### Crystals of space group Cm: calculated maximum atomic spin moments

Listed below are 11 crystals of space group Cm together with their maximum atomic spin moments. These values were obtained from calculations with r2SCAN performed in VASP. These calculations were performed on structures relaxed in advance with PBE+U. Values of the mean atomic mass were taken from the chemical formula and did not come from the calculations.

```
crystal       mean atomic mass (u)  max. spin moment of an atom (μB)
ScMn4B3O10                      25                               4.6
Mn2CrAsO7                       32                               4.3
Li4Ti5Fe3O16                    25                               4.1
ScFe7O12                        31                               4.0
Cr3Fe3O8                        32                               4.0
Zn3FeBiO6                       51                               4.0
InFeCo3O6                       40                               3.9
Li4Cr5Sn3O16                    32                               2.9
Ni5ReO8                         43                               1.7
Ni7BiO12                        41                               1.1
Sr3Ni2O5                        46                               0.9
```

Crystals with a higher mean atomic mass generally had a smaller maximum atomic spin moment. This did not hold for Zn3FeBiO6 and Li4Cr5Sn3O16. The mean atomic mass of Zn3FeBiO6, 51 u, exceeded that of Li4Cr5Sn3O16, 32 u, but the maximum atomic spin moment of Zn3FeBiO6 was larger, at 4.0 μB against 2.9 μB. A mean maximum atomic spin moment of 1.2 μB was found for the 3 crystals that contain nickel, and one of 4.0 μB for the rest.